## Data set: effective hole mass, band gap and effective electron mass of crystals of space group P6_3/mmc

This table lists the effective hole mass, band gap and effective electron mass of 6 crystals of space group P6_3/mmc. We calculate all values with PBE+D3(BJ) in CP2K. A prior relaxation with PBEsol provides the crystal structures for these calculations.

```json
[
  {"crystal": "RbLiSe2", "hole mass (mₑ)": 0.9, "band gap (eV)": 0.91, "electron mass (mₑ)": 0.6},
  {"crystal": "Li3N", "hole mass (mₑ)": 1.1, "band gap (eV)": 1.25, "electron mass (mₑ)": 0.3},
  {"crystal": "NaLiSe2", "hole mass (mₑ)": 0.6, "band gap (eV)": 0.33, "electron mass (mₑ)": 0.3},
  {"crystal": "Li3As", "hole mass (mₑ)": 0.5, "band gap (eV)": 0.67, "electron mass (mₑ)": 0.3},
  {"crystal": "Li3P", "hole mass (mₑ)": 0.6, "band gap (eV)": 0.72, "electron mass (mₑ)": 0.3},
  {"crystal": "Li3Sb", "hole mass (mₑ)": 0.4, "band gap (eV)": 0.44, "electron mass (mₑ)": 0.3}
]
```

The table's largest band gap belongs to Li3N (1.25 eV), its smallest to NaLiSe2 (0.33 eV). As a rule, though not without exceptions, the band gap is larger where the effective hole mass is larger. Compare NaLiSe2 with Li3As: NaLiSe2 has a larger effective hole mass (0.6 mₑ against 0.5 mₑ), and still its band gap is smaller (0.33 eV against 0.67 eV).